**Computed volume per atom, formation energy and density of crystals that contain phosphorus**

The table lists volume per atom, formation energy and density for 15 crystals that contain phosphorus. All values were calculated with PBEsol in VASP.

```
crystal              volume per atom (Å³)  formation energy (eV/atom)  density (g/cm³)
In2SbP (P4/mmm)                      24.2                       0.088             6.57
ZnCd5As2P2 (Cmmm)                    23.1                       0.044             6.02
AlGaIn4Bi4P2 (C222)                  31.4                       0.026             6.41
AuPTeI (Pmc2_1)                      26.8                      -0.046             7.46
In4SbAsP2 (P-42m)                    28.3                      -0.133             5.27
Ga5InAs3P3 (Pm)                      22.2                      -0.316             4.87
LiZnPSe4 (I-4)                       24.2                      -0.480             4.11
Co2W2BP (Pmn2_1)                     11.0                      -0.506            13.31
SrNiAgP2 (I-4m2)                     16.9                      -0.573             6.20
Sc2TlP3 (P-6m2)                      19.9                      -0.710             5.38
Y2Hf3PC4 (R3m)                       14.5                      -0.809             9.08
Ca3Au3SbAsP (P-6)                    20.9                      -0.809             8.28
Nb2AsP (P1)                          16.3                      -0.922             7.41
BaHfPCl (R3m)                        24.0                      -1.213             6.60
AlPO4 (P-42_1m)                       8.1                      -2.341             4.18
```

On the whole, the volume per atom follows the formation energy upward. One exception involves Co2W2BP and BaHfPCl. Of the two, Co2W2BP has the higher formation energy, -0.506 eV/atom to -1.213 eV/atom. Its volume per atom, at 11.0 Å³, is smaller than the 24.0 Å³ of BaHfPCl. For the 4 crystals that contain indium, the mean formation energy is -0.084 eV/atom. For the rest it is -0.760 eV/atom. The formation energy ranges from -2.341 eV/atom for AlPO4 to 0.088 eV/atom for In2SbP.